What follows is a table of 8 crystals of space group P3m1 that contain antimony together with their minimum direct gap and lattice parameter a. The values are not measured but calculated, using PBE as implemented in ABINIT. Of the quantities in the table, only the mean atomic mass is not a calculated result, being given by the formula of each crystal.

| crystal | mean atomic mass (u) | minimum direct gap (eV) | a (Å) |
|---|---|---|---|
| AlGaSbP | 62.36 | 0.18 | 4.1211 |
| Al2SbP | 51.67 | 0.24 | 4.1287 |
| Al3SbAs2 | 58.76 | 0.58 | 4.1670 |
| AlGaSbAs | 73.35 | 0.16 | 4.2209 |
| Al3Sb2P | 59.24 | 0.27 | 4.2305 |
| Al2GaSb3 | 81.49 | 0.38 | 4.4001 |
| Al5GaSb6 | 77.93 | 0.59 | 4.4018 |
| InAlSb2 | 96.33 | 0.16 | 4.5294 |

The mean atomic mass and the lattice parameter a tend to go together: where the mean atomic mass is higher, the lattice parameter a is mostly larger as well. Compare AlGaSbP and Al3SbAs2. Although the mean atomic mass of AlGaSbP is higher (62.36 u against 58.76 u), its lattice parameter a (4.1211 Å) is smaller than the 4.1670 Å of Al3SbAs2.